**Results for crystals of space group P3m1: elastic constant C44, elastic constant C12 and density**

For 9 crystals of space group P3m1, the elastic constant C44, elastic constant C12 and density were calculated with r2SCAN using VASP, and the table gives the results.

| crystal | C44 (GPa) | C12 (GPa) | density (g/cm³) |
|---|---|---|---|
| AlBPN | 90.2 | 83 | 3.0 |
| SrAlGeH | 42.0 | 36 | 4.0 |
| MgGeN2 | 60.8 | 104 | 4.3 |
| SiSn | 32.8 | 38 | 4.5 |
| AlGa2As3 | 41.9 | 43 | 4.7 |
| YGaN2 | 25.8 | 87 | 5.2 |
| AlIn3Sb3N | 19.5 | 50 | 5.5 |
| Cd2TeSe | 11.8 | 38 | 5.6 |
| Cd2HgTeS2 | 12.4 | 42 | 6.0 |

At 6.0 g/cm³, the density of Cd2HgTeS2 is the highest in the set, and at 3.0 g/cm³, that of AlBPN is the lowest. Where the elastic constant C44 is higher, the density is usually lower. The tendency fails for MgGeN2 and SrAlGeH. Although MgGeN2 has the higher elastic constant C44, 60.8 GPa against 42.0 GPa, its density of 4.3 g/cm³ is higher than the 4.0 g/cm³ of SrAlGeH. The 4 crystals that contain aluminium have a mean density of 4.3 g/cm³, the others one of 5.1 g/cm³.